VASP 6.6.1 calculations at the PBEsol level gave the Fermi velocity and density of states near the Fermi level of 9 crystals of two elements shown in the table. All structures used here had previously been relaxed with PBE. Unlike the other columns, the mean atomic mass is not calculated but taken from the formula.

| crystal | mean Fermi velocity (×10⁵ m/s) | DOS within 0.2 eV of the Fermi level (states/eV per atom) | mean atomic mass (u) |
|---|---|---|---|
| YGe (Cmcm) | 4.50 | 0.508 | 81 |
| CrTe (NiAs type) | 3.75 | 0.571 | 90 |
| CoSi (CsCl type) | 2.52 | 0.882 | 44 |
| AgAu (R-3m) | 13.06 | 0.293 | 152 |
| Li2Ag (R3m) | 8.74 | 0.367 | 41 |
| WMo (Imma) | 7.13 | 0.524 | 140 |
| LiAg (NiAs type) | 10.25 | 0.317 | 57 |
| HfPd2 (I4/mmm) | 4.24 | 0.625 | 130 |
| FeRu (CsCl type) | 3.66 | 1.418 | 78 |

The density of states near the Fermi level ranges from 0.293 states/eV per atom for AgAu to 1.418 states/eV per atom for FeRu. The density of states near the Fermi level and the Fermi velocity tend to change in opposite directions: crystals with a higher density of states near the Fermi level mostly have a lower Fermi velocity. This does not hold for WMo and YGe: WMo has the higher density of states near the Fermi level of the two, 0.524 states/eV per atom compared with 0.508 states/eV per atom, while its Fermi velocity of 7.13 ×10⁵ m/s is higher than the 4.50 ×10⁵ m/s of YGe. The mean density of states near the Fermi level is 0.326 states/eV per atom for the 3 crystals that contain silver and 0.755 states/eV per atom for all other crystals in the table.